Below you'll find 15 crystals that contain iron with their density and mean nearest-neighbour distance. These are calculated values. The method was CHGNet 0.3.0, run in the chgnet package. Unlike the other columns, the mean atomic mass is fixed by the formula.

```
crystal	structure	density (g/cm³)	mean atomic mass (u)	mean nearest-neighbour distance (Å)
InFeCo2	Heusler	8.96	72.13	2.590
Fe2SiSn	P-6m2	7.10	64.62	2.415
TiFeH2	Cmmm	5.93	26.43	1.825
TaFeSb	half-Heusler	11.07	119.52	2.595
MnFeNi2	I-4m2	8.34	57.04	2.515
MnFe3Ni4	P2/m	8.43	57.16	2.492
TiFe3O6	R3	4.83	31.14	1.962
FeNi2Ir	Pmm2	12.81	91.36	2.522
Fe7Ni	Im-3m	8.07	56.20	2.467
NbFeO4	P2/c	5.19	35.46	1.952
FeNi	CsCl type	8.25	57.27	2.465
BaZrFe2O6	R3	5.58	43.62	2.075
Ta7Fe6	R-3m	13.95	123.21	2.566
Fe3Sn	P6_3/mmc	8.39	71.56	2.572
ZnFe3C	Pm-3m	7.48	48.99	2.051
```

Crystals with a higher mean atomic mass mostly have a higher density as well. It is a tendency, not a strict rule. Fe2SiSn is one case that doesn't fit. Its mean atomic mass of 64.62 u is higher than the 57.04 u of MnFeNi2. Its density of 7.10 g/cm³ is lower than the 8.34 g/cm³ of MnFeNi2.

Fe2SiSn has the heavier atoms on average. It still comes out less dense than MnFeNi2. That is because its atoms take up more room: 15.11 Å³ for Fe2SiSn, 11.36 Å³ for MnFeNi2. With density being mean atomic mass over volume per atom, the volume difference carries it. The mean density is 5.20 g/cm³ for the 3 crystals that contain oxygen. It is 9.06 g/cm³ for all others.